# Density and volume per atom of crystals that contain arsenic, as calculated

What you see in the table are the density and volume per atom of 12 crystals that contain arsenic, calculated with PBE using VASP.

```
crystal          structure  density (g/cm³)  volume per atom (Å³)
SrErAs3   cubic perovskite              5.1                  30.9
As2F3                P-3m1              4.3                  16.2
GaIn2As3            Cmc2_1              5.2                  27.8
BaZn2As2            I4/mmm              5.8                  23.7
Mg2As               P6/mmm              3.3                  21.0
KAlAs3    cubic perovskite              3.8                  25.1
As2Se               rutile              5.1                  24.9
LaAs             rock salt              6.0                  29.7
Ta3As4               Im-3m             10.8                  18.6
Sc3Ga2As            P6/mmm              4.1                  23.5
In4SbAs3              Amm2              5.3                  31.3
As3Se             P6_3/mmc              6.0                  20.9
```

- If you look for a relation between the density and the volume per atom here, you won't find a clear one.
- We can write the density as the mean atomic mass over the volume per atom. In units of u and Å³, the factor 1.6605 turns this into g/cm³.
- The volume per atom is largest for In4SbAs3 (31.3 Å³) and smallest for As2F3 (16.2 Å³).

PBE usually gives volumes slightly larger than measured, and so densities slightly too low.